The table below lists the electron affinity, mean nearest-neighbour distance, ionisation energy and band gap of 12 films that contain zinc, all calculated with PBE in SIESTA.

\begin{tabular}{lrrrrrr}
\hline
crystal & crystal structure & film & electron affinity (eV) & mean nearest-neighbour distance (Å) & ionisation energy (eV) & band gap (eV) \\
\hline
MgZn2O3(100) & C2 & 4.8 Å & 3.4 & 1.930 & 5.45 & 2.008 \\
Zn4Se3S(10-10) & – & 14 Å, S at the surface & 4.0 & 2.403 & 5.82 & 1.806 \\
Zn2SeS(11-20) & P3m1 & 3.9 Å & 3.1 & 2.339 & 6.30 & 3.216 \\
ZnO(10-10) & wurtzite & 5.7 Å & 4.2 & 1.907 & 5.80 & 1.604 \\
ZnTe(110) & zinc blende & 19.7 Å & 3.8 & 2.685 & 5.24 & 1.427 \\
Zn5Se2S3(110) & – & 10 Å, Se at the surface & 3.5 & 2.340 & 5.67 & 2.154 \\
Zn4CdTe5(100) & I-4m2 & 4.4 Å & 2.9 & 2.646 & 5.32 & 2.392 \\
ZnSnO3(001) & C2/m & 12.0 Å & 6.2 & 1.986 & 7.57 & 1.331 \\
MgZnHgS3(11-20) & P3m1 & 6.0 Å & 3.6 & 2.404 & 5.75 & 2.145 \\
ZnSe(10-10) & – & 14 Å, Se at the surface & 4.0 & 2.451 & 5.71 & 1.703 \\
ZnS(110) & zinc blende & 3.9 Å & 3.1 & 2.294 & 6.27 & 3.171 \\
ZnSnSbP(110) & – & 9 Å, P at the surface & 4.5 & 2.549 & 4.74 & 0.279 \\
\hline
\end{tabular}

In most cases, a crystal with a larger band gap than another has a smaller electron affinity. An example of an exception is provided by Zn4Se3S(10-10) and ZnTe(110). The band gap is larger for Zn4Se3S(10-10) (1.806 eV) than for ZnTe(110) (1.427 eV), but the electron affinity is larger for Zn4Se3S(10-10), at 4.0 eV against 3.8 eV.